For 9 crystals of space group C2/m, the formation energy, density and volume per atom were calculated with PBEsol, using VASP. The results are given in the following table. Values of the mean atomic mass were taken from the chemical formula and did not come from the calculations.

| crystal | formation energy (eV/atom) | mean atomic mass (u) | density (g/cm³) | volume per atom (Å³) |
|---|---|---|---|---|
| Co3AuSn4 | −0.123 | 106 | 10.0 | 17.7 |
| Sn6TeSe2S3 | −0.412 | 91 | 5.9 | 25.7 |
| Co3Ni8Pt | 0.003 | 70 | 10.7 | 10.9 |
| Zr5WN6 | −1.648 | 60 | 8.7 | 11.5 |
| TiNb4CN4 | −1.264 | 49 | 7.8 | 10.4 |
| Al3Cu4 | −0.159 | 48 | 6.2 | 12.8 |
| Mg6SbAsP2 | −0.401 | 40 | 2.9 | 23.4 |
| Ti7NbN8 | −1.864 | 34 | 5.9 | 9.5 |
| Si3CO8 | −1.925 | 19 | 4.1 | 7.6 |

Of the crystals in the table, Co3Ni8Pt had the highest density, at 10.7 g/cm³, and Mg6SbAsP2 the lowest, at 2.9 g/cm³. The density and the mean atomic mass tended to rise together: where the density was higher, the mean atomic mass was usually higher as well. A comparison of TiNb4CN4 and Sn6TeSe2S3 gave a contrary result: TiNb4CN4 had a higher density (7.8 g/cm³, against 5.9 g/cm³ for Sn6TeSe2S3), but its mean atomic mass was lower (49 u, against 91 u). The lower density of Sn6TeSe2S3 despite its heavier atoms followed from their larger volume per atom: 25.7 Å³ for Sn6TeSe2S3 and 10.4 Å³ for TiNb4CN4.